Calculated maximum atomic spin moment and maximum gap near the Fermi level of point defects in crystals that contain fluorine

The table lists the maximum atomic spin moment and maximum gap near the Fermi level of 19 point defects in crystals that contain fluorine, calculated with HSE06@PBE in GPAW 26.7.0. The crystal structures were relaxed beforehand with PBEsol.

```
crystal	crystal structure	defect	max. spin moment of an atom (μB)	max. gap near the Fermi level (eV)
RbF	rock salt	H interstitial, cell of 33 atoms	0.261	5.00
CsBrF4	Immm	S-doped, cell of 24 atoms	0.397	3.17
Cs2ClF	R-3m	F vacancy, −1.2% biaxial strain in the (0001) plane, cell of 27 atoms	0.011	5.04
RbSbF6	R-3	F vacancy, cell of 23 atoms	0.249	3.46
BaClF	P4/nmm	S-doped, cell of 24 atoms	0.435	3.66
KLuF4	R-3m	Lu vacancy, cell of 23 atoms	0.417	4.85
KBe2BO3F2	R32	F vacancy, cell of 35 atoms	0.067	5.72
Na6S2ClO8F	Fm-3m	Cl-on-S antisite, cell of 36 atoms	0.137	3.91
K9Te3H2F	P-3m1	Cl-doped, cell of 30 atoms	0.017	2.30
CaF2	fluorite	F vacancy, cell of 23 atoms	0.029	6.88
LiNbF6	R-3	Mo-doped, cell of 32 atoms	0.812	4.45
AlTlF4	I4/mcm	O-doped, cell of 24 atoms	0.283	3.11
PbClF	Pmmn	F interstitial, −2% biaxial strain in the (100) plane, cell of 25 atoms	0.260	3.06
BaF2	fluorite	Li interstitial, cell of 25 atoms	0.032	7.54
MoF3	R-3c	W-doped, cell of 32 atoms	2.347	2.88
Cs2HF	R-3m	H vacancy, cell of 27 atoms	0.013	3.04
RbKAl2F8	Cmmm	F interstitial, cell of 25 atoms	0.449	5.84
Rb2MgF4	I4/mmm	Au-doped, cell of 35 atoms	0.620	2.56
MgF2	P4_2/mnm	Se-doped, −1% biaxial strain in the (001) plane, cell of 24 atoms	0.367	3.15
```

Sorting the crystals by maximum atomic spin moment leaves the maximum gap near the Fermi level without any clear order, so the two appear unrelated in this set.